## Calculated density, elastic constant C11 and elastic constant C12, crystals of space group P4/mmm

We calculate density, elastic constant C11 and elastic constant C12 for 8 crystals of space group P4/mmm with PET-MAD-S 1.6, running UPET 0.3.1, and list the results below.

<table>
<tr><th>crystal</th><th>density (g/cm³)</th><th>C11 (GPa)</th><th>C12 (GPa)</th></tr>
<tr><td>TaNbC2</td><td>11.037</td><td>401.8</td><td>231.88</td></tr>
<tr><td>Hf3TaC4</td><td>13.130</td><td>444.3</td><td>167.17</td></tr>
<tr><td>TiAl6W</td><td>5.406</td><td>203.6</td><td>122.87</td></tr>
<tr><td>Ba2VInO6</td><td>6.550</td><td>274.5</td><td>98.08</td></tr>
<tr><td>LuAlIn2</td><td>8.280</td><td>105.1</td><td>47.66</td></tr>
<tr><td>Sc2PBrCl2</td><td>3.138</td><td>147.3</td><td>27.30</td></tr>
<tr><td>MoTeO6</td><td>4.878</td><td>569.0</td><td>16.63</td></tr>
<tr><td>CsRbCl2</td><td>3.643</td><td>40.4</td><td>7.95</td></tr>
</table>

For the density, Hf3TaC4 leads the table with 13.130 g/cm³, and Sc2PBrCl2 comes last with 3.138 g/cm³. We see a general tendency for a higher density to go with a higher elastic constant C12. LuAlIn2 and TiAl6W do not fit the tendency. With the higher density (8.280 g/cm³ against 5.406 g/cm³), LuAlIn2 still has the lower elastic constant C12 (47.66 GPa against 122.87 GPa).